## Formation energy, maximum zone-centre phonon frequency without LO shift and mean nearest-neighbour distance of crystals that contain chlorine

I calculated the formation energy, maximum zone-centre phonon frequency without LO shift and mean nearest-neighbour distance of 14 crystals that contain chlorine with PBE+D3(BJ), running VASP 6.6.1, and set out the values in the table below.

```
crystal              formation energy (eV/atom)  max. phonon at Γ, no LO shift (cm⁻¹)  mean nearest-neighbour distance (Å)
BaCl2 (CdI2 type)                       -2.5783                                 153.4                                 3.09
BaCl2 (fluorite)                        -2.7163                                 163.7                                 3.17
Hg2AsCl (R3m)                           -0.1302                                 187.0                                 2.64
BiTeCl (P6_3mc)                         -0.6305                                 193.8                                 2.99
Cd2AsCl (R3m)                           -0.3295                                 196.4                                 2.62
HgICl (P-4m2)                           -0.5927                                 209.9                                 2.69
ZnCd2Cl6 (C2/m)                         -1.1732                                 235.7                                 2.55
ScAuCl4 (C2/m)                          -1.3974                                 313.4                                 2.52
Mg2AsCl (R3m)                           -0.8079                                 331.2                                 2.52
ZrPtP2Cl2 (Pm)                          -0.8818                                 349.8                                 2.39
ScNbP2Cl2 (Pm)                          -1.0928                                 402.2                                 2.48
CaTiCl2O2 (Pmm2)                        -2.5629                                 563.2                                 2.19
Zn2NCl (R3m)                            -0.3114                                 584.0                                 2.05
Rb2CaH2Cl2 (P4/mmm)                     -1.3440                                1038.4                                 2.68
```

The maximum zone-centre phonon frequency without LO shift ranges from 153.4 cm⁻¹ for BaCl2 (CdI2 type) to 1038.4 cm⁻¹ for Rb2CaH2Cl2. A larger mean nearest-neighbour distance goes, in most cases, with a lower maximum zone-centre phonon frequency without LO shift. I note an exception in Rb2CaH2Cl2 and ScAuCl4. Although Rb2CaH2Cl2 has a larger mean nearest-neighbour distance (2.68 Å) than ScAuCl4 (2.52 Å), its maximum zone-centre phonon frequency without LO shift of 1038.4 cm⁻¹ is higher than the 313.4 cm⁻¹ found for ScAuCl4.